### Substitution energy, maximum atomic spin moment and change in volume per atom of zirconium-doped crystals

The table lists the substitution energy, maximum atomic spin moment and change in volume per atom of 6 zirconium-doped crystals, calculated with PBEsol in the unnamed code.

| crystal | crystal structure | defect | substitution energy (eV) | max. spin moment of an atom (μB) | change in volume (%) |
|---|---|---|---|---|---|
| La2TiBiO6 | R3 | Zr-doped, cell of 40 atoms | -0.798 | 0.1 | 1.125 |
| LaAlO3 | R-3c | Zr-doped, cell of 40 atoms | 3.291 | 0.3 | -0.311 |
| CaF2 | fluorite | Zr-doped, cell of 24 atoms | 4.497 | 1.1 | -0.434 |
| TaNb2Co3 | P4/mmm | Zr-doped, cell of 24 atoms | -0.409 | 1.4 | 0.818 |
| HfFe2 | cubic Laves | Zr-doped, cell of 24 atoms | 0.154 | 1.8 | 0.184 |
| GdO | zinc blende | Zr-doped, cell of 32 atoms | 0.723 | 6.8 | -1.184 |

The change in volume per atom and the substitution energy tend to move in opposite directions: a larger change in volume per atom usually comes with a lower substitution energy. The tendency does not hold for Zr-doped LaAlO3 and Zr-doped GdO. Although Zr-doped LaAlO3 has a larger change in volume per atom (-0.311 % against -1.184 %), its substitution energy of 3.291 eV is higher than the 0.723 eV of Zr-doped GdO. The defects are neutral. Their energies refer to atoms exchanged with the pure elements.